### Volume per atom, formation energy and product of resistivity and mean free path across crystals of space group P3m1

This table gives volume per atom, formation energy and product of resistivity and mean free path for 8 crystals of space group P3m1. Calculations done in VASP 6.6.1 at the PBEsol level. The mean atomic mass column comes from the formula, not from the calculations.

| crystal | volume per atom (Å³) | mean atomic mass (u) | formation energy (eV/atom) | resistivity × mean free path (×10⁻¹⁶ Ω m²) |
|---|---|---|---|---|
| TaNbC | 13.72 | 95.3 | -0.6095 | 26.80 |
| TaNbMoP3 | 15.04 | 77.1 | -0.9400 | 18.05 |
| CoCuSnBi | 18.31 | 112.5 | 0.0323 | 11.26 |
| RuWN2 | 11.17 | 78.2 | 0.0333 | 9.68 |
| Al2CuPt | 14.47 | 78.1 | -0.2604 | 9.21 |
| FeCoNi | 10.63 | 57.8 | 0.0365 | 6.57 |
| CoIr | 12.51 | 125.6 | 0.0827 | 5.94 |
| Co2RhRu | 12.05 | 80.5 | 0.0938 | 5.71 |

The product of resistivity and mean free path of TaNbC is the largest here, 26.80 ×10⁻¹⁶ Ω m². That of Co2RhRu is the smallest, 5.71 ×10⁻¹⁶ Ω m². Formation energy and product of resistivity and mean free path tend to move in opposite directions here. There are exceptions. Compare TaNbC and TaNbMoP3. TaNbC has the higher formation energy, -0.6095 eV/atom against -0.9400 eV/atom. But its product of resistivity and mean free path is larger, 26.80 ×10⁻¹⁶ Ω m² against 18.05 ×10⁻¹⁶ Ω m². Average product of resistivity and mean free path: 7.37 ×10⁻¹⁶ Ω m² over the 4 crystals that contain cobalt, 15.94 ×10⁻¹⁶ Ω m² over all others.